Net spin moments per atom of crystals that contain selenium

The table below gives the calculated net spin moments per atom of 10 crystals that contain selenium, obtained with LDA in VASP 6.6.1. The crystal structures had been relaxed beforehand with PBE+D3(BJ). The mean atomic mass follows from the formula alone and needs no calculation.

\begin{tabular}{lrr}
\hline
crystal & net moment per atom (μB) & mean atomic mass (u) \\
\hline
VBiSe4 (Cm) & 0.00 & 96 \\
VSe2 (CdI2 type) & 0.00 & 70 \\
VMoSe2S2 (P3m1) & 0.05 & 61 \\
VSn3Se4S4 (P-3m1) & 0.09 & 71 \\
VAlTe2Se2 (Pm) & 0.14 & 82 \\
Zr3V2Se8S2 (P3m1) & 0.14 & 71 \\
V2Sn3Se8S2 (P3m1) & 0.15 & 77 \\
Hf3V2Te2Se8 (P3m1) & 0.15 & 102 \\
V2Sn2SeS7 (P3m1) & 0.17 & 54 \\
LaVSe4 (P-6m2) & 0.34 & 84 \\
\hline
\end{tabular}

We see no obvious link between net spin moment per atom and mean atomic mass in this set.